Using GPAW 26.7.0 with PBEsol+D3, the minimum direct gaps were calculated for 7 crystals that contain tin, and the table below gives the values. The crystal structures had been relaxed beforehand with r2SCAN. Derived from the formula alone, the mean atomic mass is not a calculated result.

| crystal | structure | mean atomic mass (u) | minimum direct gap (eV) |
|---|---|---|---|
| ZnBeSn2As4 | I-4 | 76 | 0.4 |
| SnC | P3m1 | 65 | 0.8 |
| SnO2 | I4_1/amd | 50 | 1.7 |
| SnO2 | P6_222 | 50 | 2.0 |
| SnO2 | rutile | 50 | 0.7 |
| Ga8GeSnO16 | P-1 | 39 | 2.2 |
| KAlSnO4 | P31c | 36 | 2.7 |

Of all the entries, KAlSnO4 reaches the largest minimum direct gap and ZnBeSn2As4 the smallest minimum direct gap, at 2.7 eV and 0.4 eV respectively. On the whole, a larger minimum direct gap goes with a lower mean atomic mass in this table. An exception to the tendency is found in SnC and SnO2 (rutile), where the minimum direct gap is larger for SnC (0.8 eV versus 0.7 eV) while the mean atomic mass of SnC is higher (65 u versus 50 u).